## Table of minimum optical phonon frequency, density, formation energy and mean nearest-neighbour distance for crystals that contain platinum

This table covers 8 crystals that contain platinum. Its columns give the minimum optical phonon frequency, density, formation energy and mean nearest-neighbour distance. The numbers come from PET-OMat-S calculations run in UPET.

| crystal | min. optical phonon at Γ (cm⁻¹) | density (g/cm³) | formation energy (eV/atom) | mean nearest-neighbour distance (Å) |
|---|---|---|---|---|
| CrPtTe2 (P-3m1) | 45.68 | 9.5 | −0.11 | 2.8118 |
| Ti2AgPt (P4/mmm) | 77.84 | 10.1 | −0.41 | 2.7878 |
| Al3Pt (P4/mmm) | 72.85 | 7.4 | −0.46 | 2.7344 |
| Zr2Ti2CoPt (C2/m) | 56.32 | 8.6 | −0.55 | 2.7039 |
| Zn3Ga2Pt3 (Pmm2) | 34.12 | 12.5 | −0.37 | 2.6594 |
| MnNi3Pt4 (P4mm) | 85.30 | 15.4 | −0.15 | 2.6062 |
| AlPtIr (P3m1) | 65.21 | 15.6 | −0.56 | 2.5476 |
| PdPt3Si3Ge (Pm) | 30.51 | 11.3 | −0.59 | 2.4523 |

Let us start with the density. AlPtIr has the highest density in the table, at 15.6 g/cm³. Al3Pt has the lowest, at 7.4 g/cm³. There is a tendency in the table. Crystals with a higher density generally show a smaller mean nearest-neighbour distance. It holds for most crystals, but not necessarily for all. Here is one exception. The density of CrPtTe2 is 9.5 g/cm³, and that of Al3Pt is 7.4 g/cm³. So CrPtTe2 has the higher density. But the mean nearest-neighbour distance of CrPtTe2 is larger: 2.8118 Å, compared with 2.7344 Å for Al3Pt.